Calculated values of change in volume per atom, distance to the site's neighbours and density of states near the Fermi level are given for 6 point defects in crystals that contain manganese. The calculations used PBEsol in VASP.

| crystal | crystal structure | defect | change in volume (%) | mean distance to neighbours (Å) | DOS within 0.4 eV of the Fermi level (states/eV per atom) |
|---|---|---|---|---|---|
| MnO2 | P4_2/mnm | Sb-doped, cell of 24 atoms | 4.243 | 1.970 | 0.20 |
| MnFeCo3Ni3 | P4mm | 16.7% Pd | 3.326 | 2.517 | 1.23 |
| Na2Mn2SbAs | P4mm | Sn-doped, cell of 24 atoms | 0.788 | 2.609 | 0.64 |
| Mn2AlB2 | Cmmm | 10% C | 0.048 | 1.680 | 0.62 |
| ZrMn4Al8 | I4/mmm | 12.5% Ga | -0.152 | 2.829 | 0.69 |
| Ta2V3Mn | R-3m | 25% Ti | -0.695 | 2.914 | 0.65 |

Values of change in volume per atom range from -0.695 % for Ta2V3Mn with 25% Ti to 4.243 % for Sb-doped MnO2. Where the change in volume per atom is larger, the distance to the site's neighbours is mostly smaller. Compare MnFeCo3Ni3 with 16.7% Pd with Mn2AlB2 with 10% C: the change in volume per atom is 3.326 % against 0.048 %, so larger for MnFeCo3Ni3 with 16.7% Pd, while the distance to the site's neighbours of MnFeCo3Ni3 with 16.7% Pd is larger, 2.517 Å against 1.680 Å.